Results for crystals of space group P-62m: elastic constant C13, density and elastic constant C11

Here we have 11 crystals of space group P-62m. Their elastic constant C13, density and elastic constant C11 were computed with PET-OMat-S, using UPET.

```
crystal,C13 (GPa),density (g/cm³),C11 (GPa)
NbRuB,226.0,9.11,433
RuWSi,181.6,12.24,441
TaMnSi,140.9,10.61,341
TiMoGe,122.7,7.53,266
AlAu5,119.0,16.02,128
GaAu6Si2,104.7,13.98,118
ZrTiSi,95.3,5.24,218
LaCdIr,73.3,10.48,116
LaMgTl,29.7,7.04,72
Zr3P2S3,29.0,4.47,217
CaMgCdS3,16.2,3.27,102
```

Looking at the elastic constant C13, NbRuB sits at the top with 226.0 GPa, while CaMgCdS3 is at the bottom with 16.2 GPa. The elastic constant C11 and the elastic constant C13 move in the same direction for most of these crystals, with a higher elastic constant C11 generally meaning a higher elastic constant C13. The tendency does not hold for ZrTiSi and AlAu5. The elastic constant C11 is 218 GPa for ZrTiSi and 128 GPa for AlAu5, while the elastic constant C13 is 95.3 GPa and 119.0 GPa respectively, so the elastic constant C13 of ZrTiSi is lower.